Table below has 11 point defects in crystals that contain vanadium. Columns: maximum atomic spin moment and maximum gap near the Fermi level. All values calculated with PBE in VASP.

```
crystal,crystal structure,defect,max. spin moment of an atom (μB),max. gap near the Fermi level (eV)
V2Mn2O7,C2/m,"V vacancy, cell of 32 atoms",4.39,0.62
KVH3,cubic perovskite,"Cr-doped, cell of 40 atoms",3.58,0.40
VInB2O6,R-3,"Sn-doped, cell of 40 atoms",2.11,2.47
Sr2VCrO6,Fm-3m,"Cr vacancy, cell of 39 atoms",1.78,0.20
Li2VAlO4,P2/m,"V vacancy, cell of 31 atoms",1.20,1.57
TaNbV2O10,Pm,"O vacancy (site 8 of 8), cell of 27 atoms",1.11,1.26
LuVO4,I4_1/a,"V vacancy, cell of 23 atoms",0.79,1.15
Cs2SrV4O12,P4/mmm,8.33% F,0.38,2.12
V2MoO8,–,"Ti-doped, sheet, cell of 33 atoms",0.30,1.49
LaVO4,I4_1/amd,"Sn-doped, cell of 36 atoms",0.11,3.01
Cs3ScV2O8,P-3m1,"Cs vacancy (12-fold site), cell of 27 atoms",0.08,3.06
```

Maximum atomic spin moment runs from 0.08 μB for the Cs vacancy in Cs3ScV2O8 up to 4.39 μB for the V vacancy in V2Mn2O7. Most crystals here follow one pattern. The larger the maximum gap near the Fermi level, the smaller the maximum atomic spin moment. A few break it. One case that does not fit: Sn-doped VInB2O6 against the V vacancy in LuVO4. The maximum gap near the Fermi level of Sn-doped VInB2O6 is larger (2.47 eV against 1.15 eV). Its maximum atomic spin moment is larger (2.11 μB against 0.79 μB).